Volume per atom and density of states near the Fermi level across crystals that contain gold

Here we have 11 crystals that contain gold, and the table gives their volume per atom and density of states near the Fermi level as we calculate them with PBE in GPAW 26.7.0.

\begin{tabular}{lrrr}
\hline
crystal & structure & volume per atom (Å³) & DOS within 0.2 eV of the Fermi level (states/eV per atom) \\
\hline
AuPt & CsCl type & 16.907 & 0.76 \\
In4CoAu & R-3m & 22.163 & 0.60 \\
TiAu & P4/nmm & 17.232 & 0.55 \\
Au3AsSe4 & I-42m & 26.641 & 0.50 \\
BaGa4Au3 & P4/mmm & 22.453 & 0.43 \\
CuAu2 & P-3m1 & 16.444 & 0.29 \\
Au5Bi & R32 & 20.177 & 0.26 \\
CdAu & CsCl type & 19.421 & 0.25 \\
Au2Bi & cubic Laves & 22.176 & 0.24 \\
LiAu & CsCl type & 15.429 & 0.24 \\
InAuSe2 & P3m1 & 29.744 & 0.18 \\
\hline
\end{tabular}

If we plot density of states near the Fermi level against volume per atom for these crystals, we get no clear pattern. The volume per atom doesn't separate In4CoAu from Au2Bi (22.163 Å³ against 22.176 Å³), but the density of states near the Fermi level does: 0.60 states/eV per atom against 0.24 states/eV per atom. AuPt has the highest density of states near the Fermi level in the table, 0.76 states/eV per atom, and InAuSe2 has the lowest, 0.18 states/eV per atom.